Calculations with VASP at the PBEsol level furnish the surface energy, work function and mean nearest-neighbour distance of the 11 films with (100) faces collected in the following table.

| crystal | crystal structure | film | surface energy (J/m²) | work function (eV) | mean nearest-neighbour distance (Å) |
|---|---|---|---|---|---|
| Nb3MoCN2(100) | I4mm | 6.5 Å | 1.80 | 3.680 | 2.084 |
| RuAs2(100) | Pnnm | 13.6 Å | 2.31 | 4.824 | 2.404 |
| NbP2(100) | C2/m | 7.7 Å | 2.41 | 3.830 | 2.382 |
| CeAuSb2(100) | P4/nmm | 4.4 Å | 0.94 | 4.089 | 2.828 |
| InSb(100) | Imm2 | 8.4 Å | 0.46 | 4.451 | 3.025 |
| MgSc2Ga2(100) | P4/mbm | 3.6 Å | 1.52 | 3.491 | 2.770 |
| LiAg3(100) | I4/mmm | 8.0 Å | 1.01 | 3.887 | 2.753 |
| TaAs2(100) | C2/m | 16.2 Å | 1.74 | 4.887 | 2.600 |
| TiAl(100) | P4/nmm | 8.4 Å | 1.65 | 3.939 | 2.666 |
| Co2SiGe(100) | P2_1 | 9.0 Å | 1.76 | 4.586 | 2.311 |
| ThAu2Si2(100) | I4/mmm | 8.6 Å | 1.34 | 4.425 | 2.597 |

There is a general tendency for the surface energy to be lower in those crystals whose mean nearest-neighbour distance is larger. The tendency does not hold for RuAs2(100) and Co2SiGe(100). Although the mean nearest-neighbour distance of RuAs2(100) is larger (2.404 Å as against 2.311 Å), its surface energy of 2.31 J/m² is higher than the 1.76 J/m² of Co2SiGe(100).